For 11 crystals of space group P4/mmm that contain copper, I calculated the elastic constant C33 and volume per atom with PET-OMat-S in UPET 0.3.1. The results are in the table below.

| crystal | C33 (GPa) | volume per atom (Å³) |
|---|---|---|
| CoCu3 | 216 | 11.58 |
| MnCu3 | 149 | 12.33 |
| TaCu6W | 294 | 13.57 |
| CuRu7 | 356 | 13.95 |
| NbAlCu2 | 183 | 14.08 |
| TiCu2Au | 177 | 14.63 |
| Ti2CuPt | 158 | 15.19 |
| Cu4As2S | 160 | 17.11 |
| InCuAu2 | 130 | 17.48 |
| Y2Ga8Cu | 120 | 18.96 |
| MgCuSbBr | 142 | 23.25 |

The elastic constant C33 and the volume per atom tend to move in opposite directions: crystals with a higher elastic constant C33 mostly show a smaller volume per atom. This does not hold for NbAlCu2 and MnCu3. The elastic constant C33 of NbAlCu2 is higher, at 183 GPa against 149 GPa, but its volume per atom is larger, at 14.08 Å³ against 12.33 Å³.